### Overview of electron affinity, band gap and ionisation energy for films with (11-20) faces

The table below gives the electron affinity, band gap and ionisation energy of 13 films with (11-20) faces, all calculated with PBE0 in the unnamed plane-wave code. Bear in mind that the structures were relaxed with a different method, PBE, before these runs.

```
crystal,crystal structure,film,electron affinity (eV),band gap (eV),ionisation energy (eV)
KYF4(11-20),R-3m,8.1 Å,0.583,8.980,9.6
Sc2SeC(11-20),R3m,11.4 Å,1.632,2.531,4.2
Si5Sn(11-20),P3m1,"8.0 Å, H-capped",2.955,2.482,5.4
MgTiO3(11-20),R-3,10.2 Å,3.016,5.268,8.3
MgAlInO4(11-20),R3m,8.3 Å,3.075,3.994,7.1
Zn2Cd2Te3Se(11-20),R3m,11.1 Å,3.456,2.721,6.2
Ga5As2P3(11-20),R3m,7.9 Å,3.462,2.510,6.0
Ga3InSb4(11-20),R3m,11.2 Å,3.570,1.613,5.2
Ga4SbAsP2(11-20),R3m,10.2 Å,3.640,1.898,5.5
Al2Ga2SbAs3(11-20),R3m,10.4 Å,3.779,1.842,5.6
In2CS(11-20),R3m,11.5 Å,3.933,1.507,5.4
Cd3Hg2SeS4(11-20),R3m,8.5 Å,4.058,2.649,6.7
Ga2InAs2P(11-20),P3m1,6.2 Å,4.130,1.713,5.8
```

The table suggests that the band gap tends to be larger in crystals whose ionisation energy is higher, at least as a rule. Ga2InAs2P(11-20) has a higher ionisation energy than Sc2SeC(11-20) (5.8 eV against 4.2 eV), but its band gap, 1.713 eV, is smaller than that of Sc2SeC(11-20), 2.531 eV. Averaged over the 5 crystals that contain gallium, the band gap is 1.915 eV. For the others it is 3.767 eV.